The table lists the density and volume per atom of 15 crystals of two elements, calculated with PBE in VASP.

| crystal | structure | density (g/cm³) | volume per atom (Å³) |
|---|---|---|---|
| CuSn4 | P6/mmm | 5.0 | 36.0 |
| AsTe2 | P-4m2 | 5.8 | 31.4 |
| BeTl2 | Pn-3m | 8.2 | 28.4 |
| Sn2F | Immm | 6.1 | 23.4 |
| ReBi | CsCl type | 16.8 | 19.6 |
| Si2As | antifluorite | 3.8 | 19.3 |
| MgS | R-3m | 2.6 | 17.8 |
| ZrB2 | P4_2/nnm | 3.5 | 17.8 |
| ScRe | Pmma | 10.9 | 17.7 |
| Hf2B3 | P6/mmm | 7.8 | 16.6 |
| Zn3H | Fm-3m | 6.1 | 13.5 |
| HfC | Pnma | 12.6 | 12.6 |
| Co5Ru | P-62m | 9.7 | 11.3 |
| Hf2H5 | P4mm | 10.3 | 8.3 |
| B3O | P6_3/mcm | 2.9 | 6.8 |

Volume per atom varies independently of density across the listed crystals, as far as the table shows. For a crystal, density is the ratio of the mean atomic mass to the volume per atom. In units of u and Å³, multiplying this ratio by 1.6605 yields g/cm³. The largest volume per atom is found for CuSn4, the smallest volume per atom for B3O.